### Calculated degrees of spin polarisation near the Fermi level for crystals that contain copper

Calculations with WC in SIESTA supplied the degrees of spin polarisation near the Fermi level shown for the 9 crystals that contain copper in this table. Atomic positions and cells were taken from a prior relaxation with PBE. The mean atomic mass in the table is not a calculated result but follows directly from the chemical formula.

```
crystal     structure  degree of spin polarisation (%)  mean atomic mass (u)
Co3Cu5Ru2       P-6m2                               15                    70
MnCu2SnS4       I-42m                               17                    54
Al2CoCuRu2       Cmmm                               23                    63
Al2CoCu           R3m                               49                    44
AlCoCu           P3m1                               52                    50
Mg2CuO3          Immm                               54                    27
Fe2Ni5Cu3      P4/mmm                               58                    60
Fe5CuPt2         Cmmm                               62                    92
Fe4Ni2Cu         R-3m                               68                    58
```

Plotted against each other, the mean atomic mass and the degree of spin polarisation near the Fermi level of these crystals scatter without a clear trend. The highest degree of spin polarisation near the Fermi level in the set belongs to Fe4Ni2Cu (68 %), and the lowest belongs to Co3Cu5Ru2 (15 %). Separating out the 3 crystals that contain iron gives a mean degree of spin polarisation near the Fermi level of 63 % for that group and 35 % for the remainder.